For 12 crystals of space group R3m, the minimum direct gap, density and volume per atom below were calculated with vdW-DF-C09 in SIESTA 5.4.2.

<table>
<tr><th>crystal</th><th>minimum direct gap (eV)</th><th>density (g/cm³)</th><th>volume per atom (Å³)</th></tr>
<tr><td>ZnCdTe2</td><td>0.716</td><td>5.6</td><td>31.994</td></tr>
<tr><td>Ge2Bi2Te4S</td><td>0.758</td><td>6.8</td><td>30.011</td></tr>
<tr><td>GeBi2Te2Se2</td><td>0.538</td><td>7.2</td><td>29.776</td></tr>
<tr><td>Ge2Sb2Te4S</td><td>0.524</td><td>5.9</td><td>29.022</td></tr>
<tr><td>SbAsTe2Se</td><td>0.245</td><td>6.2</td><td>28.472</td></tr>
<tr><td>MgHgSe2</td><td>0.384</td><td>5.7</td><td>27.916</td></tr>
<tr><td>Ge2As2Te4S</td><td>0.521</td><td>5.8</td><td>26.820</td></tr>
<tr><td>MgCdS2</td><td>1.966</td><td>3.5</td><td>23.853</td></tr>
<tr><td>Al7As3P4</td><td>2.052</td><td>2.9</td><td>21.943</td></tr>
<tr><td>Al5As2P3</td><td>2.169</td><td>2.9</td><td>21.838</td></tr>
<tr><td>MgAlGaO4</td><td>2.813</td><td>4.2</td><td>10.498</td></tr>
<tr><td>BN</td><td>4.584</td><td>2.4</td><td>8.443</td></tr>
</table>

The largest volume per atom belongs to ZnCdTe2, the smallest to BN. Volume per atom and density mostly rise together here. Compare ZnCdTe2 and SbAsTe2Se: the volume per atom is 31.994 Å³ against 28.472 Å³, the density 5.6 g/cm³ against 6.2 g/cm³, so ZnCdTe2 combines a larger volume per atom with a density that is lower. Likewise, Al7As3P4 has a larger volume per atom than MgAlGaO4 (21.943 Å³ against 10.498 Å³), while its density is lower: 2.9 g/cm³ against 4.2 g/cm³. For mass in u and volume per atom in Å³, density in g/cm³ is 1.6605 times the mean atomic mass divided by the volume per atom. The volume per atom averages 29.349 Å³ over the 6 crystals that contain tellurium and 19.082 Å³ over all others. Moving one element down its group gives Ge2As2Te4S 26.820 Å³, Ge2Sb2Te4S 29.022 Å³, Ge2Bi2Te4S 30.011 Å³. The volume per atom rises throughout.

These results do not establish that each crystal can be made, and some of them exist only on paper.